# Results on band gap, volume per atom and maximum zone-centre phonon frequency without LO shift for crystals that contain lead

Listed below are the band gap, volume per atom and maximum zone-centre phonon frequency without LO shift of 11 crystals that contain lead. All values are calculated, with rVV10 as the method and the unnamed code as the program.

| crystal | structure | band gap (eV) | volume per atom (Å³) | max. phonon at Γ, no LO shift (cm⁻¹) |
|---|---|---|---|---|
| Pb3I5Br | P3m1 | 1.946 | 41.743 | 126 |
| PbSe | P4/nmm | 0.162 | 29.698 | 101 |
| SnPbTeC | R3m | 0.000 | 30.753 | 526 |
| YPbSbI2 | P-6m2 | 0.417 | 50.685 | 227 |
| PbAs2Te2Se2 | R-3m | 0.171 | 28.538 | 194 |
| GePbI2Br2 | P2/m | 1.758 | 36.008 | 150 |
| GePbC2 | P-6m2 | 0.000 | 18.998 | 737 |
| HgPbSe2 | P3m1 | 0.238 | 35.309 | 161 |
| GePbSe3 | P3m1 | 0.000 | 26.167 | 197 |
| PbS | P4/nmm | 0.606 | 27.009 | 159 |
| Pb2TeO | P-4m2 | 0.000 | 27.550 | 131 |

- The volume per atom ranges from 18.998 Å³ for GePbC2 to 50.685 Å³ for YPbSbI2.
- The table shows a tendency for band gap and volume per atom to increase together, though not without exceptions.
- This does not hold for PbS and SnPbTeC. The band gap is 0.606 eV for PbS and 0.000 eV for SnPbTeC, while the volume per atom is 27.009 Å³ and 30.753 Å³, so the volume per atom of PbS is smaller.
- A distinction can be drawn between the 3 crystals that contain iodine, with a mean volume per atom of 42.812 Å³, and the rest, with 28.003 Å³.